Recorded below are the change in volume per atom and distance to the site's neighbours of 16 arsenic-doped crystals. Every value was calculated with PBE using VASP 6.6.1.

```
crystal    crystal structure                                                                defect  change in volume (%)  mean distance to neighbours (Å)
Si3GeC4                 P3m1                                            As-doped, cell of 32 atoms                   4.8                             2.26
CaBe2CS                 P3m1  As-doped, +1.2% biaxial strain in the (0001) plane, cell of 30 atoms                   0.8                             2.27
NbSiC2                  P3m1                                            As-doped, cell of 32 atoms                   4.1                             2.28
AlGa2N3                 P3m1                                            As-doped, cell of 36 atoms                   4.8                             2.31
VCoSi           half-Heusler                                            As-doped, cell of 24 atoms                   0.6                             2.37
K3SbSe4                  R3c                                            As-doped, cell of 32 atoms                  -0.8                             2.37
LaCu2Si2              I4/mmm                                            As-doped, cell of 25 atoms                   0.7                             2.56
ZnCdSeS                 P3m1                                            As-doped, cell of 32 atoms                   0.8                             2.56
Cd3SeS2                 P3m1                                            As-doped, cell of 36 atoms                  -0.2                             2.61
Cd4Te2SeS                R3m                                            As-doped, cell of 32 atoms                  -1.7                             2.61
ScCuSi                 P-62m                                            As-doped, cell of 27 atoms                   0.8                             2.66
Ta2NbGe6                C222                                            As-doped, cell of 36 atoms                   0.1                             2.82
Sn2TeSe                 R-3m                                            As-doped, cell of 28 atoms                  -0.3                             2.94
CaSe               rock salt                                            As-doped, cell of 32 atoms                   0.2                             2.99
Mg6HgSn               P4/mmm                                            As-doped, cell of 32 atoms                  -1.5                             3.13
Sr3SbN                 Pm-3m                                            As-doped, cell of 35 atoms                  -0.7                             3.65
```

With nearly equal distance to the site's neighbours, 2.27 Å for As-doped CaBe2CS and 2.31 Å for As-doped AlGa2N3, the two crystals differ clearly in change in volume per atom: 0.8 % against 4.8 %. The distance to the site's neighbours and the change in volume per atom broadly run against each other: crystals whose distance to the site's neighbours is larger mostly have a smaller change in volume per atom. The tendency fails for As-doped ScCuSi relative to As-doped K3SbSe4: the distance to the site's neighbours is larger for As-doped ScCuSi (2.66 Å, as against 2.37 Å), whereas the change in volume per atom is larger (0.8 %, as against -0.8 %). A mean change in volume per atom of 3.2 % is found for the 3 crystals that contain carbon, and of 0.2 % for the rest.